## A table of films that contain aluminium and their work function, surface energy and mean nearest-neighbour distance

The table below lists the work function, surface energy and mean nearest-neighbour distance of 8 films that contain aluminium. All values were calculated with r2SCAN+D3(BJ)-ATM in the unnamed plane-wave code.

\begin{tabular}{lrrrrr}
\hline
crystal & crystal structure & film & work function (eV) & surface energy (J/m²) & mean nearest-neighbour distance (Å) \\
\hline
HfAl(11-20) & WC type & 10.7 Å & 3.3 & 1.63 & 2.8459 \\
ThLuAl6(11-20) & P-6m2 & 6.3 Å & 3.8 & 1.60 & 2.8036 \\
TiAl2Ag(110) & P4/mmm & 6.1 Å & 4.3 & 1.71 & 2.7637 \\
TiAl2(100) & Cmmm & 9.8 Å & 4.2 & 2.10 & 2.7278 \\
Al2Cu(010) & Cmcm & 5.8 Å & 4.5 & 1.47 & 2.6044 \\
AlCu8(110) & I4/mmm & 10.8 Å & 4.5 & 2.05 & 2.5026 \\
Al3Pt2(10-10) & P-3m1 & 7.3 Å & 4.7 & 2.24 & 2.4590 \\
AlB2(10-11) & P6/mmm & 6.1 Å & 4.6 & 1.97 & 1.8803 \\
\hline
\end{tabular}

As a general tendency, the mean nearest-neighbour distance is smaller where the work function is larger. The trend is not followed by TiAl2Ag(110) and TiAl2(100). The work function of TiAl2Ag(110) is larger (4.3 eV, against 4.2 eV for TiAl2(100)), while the mean nearest-neighbour distance of TiAl2Ag(110), at 2.7637 Å, is larger than the 2.7278 Å of TiAl2(100). Of all the crystals in the table, Al3Pt2(10-10) has the largest work function, 4.7 eV, and HfAl(11-20) has the smallest, 3.3 eV.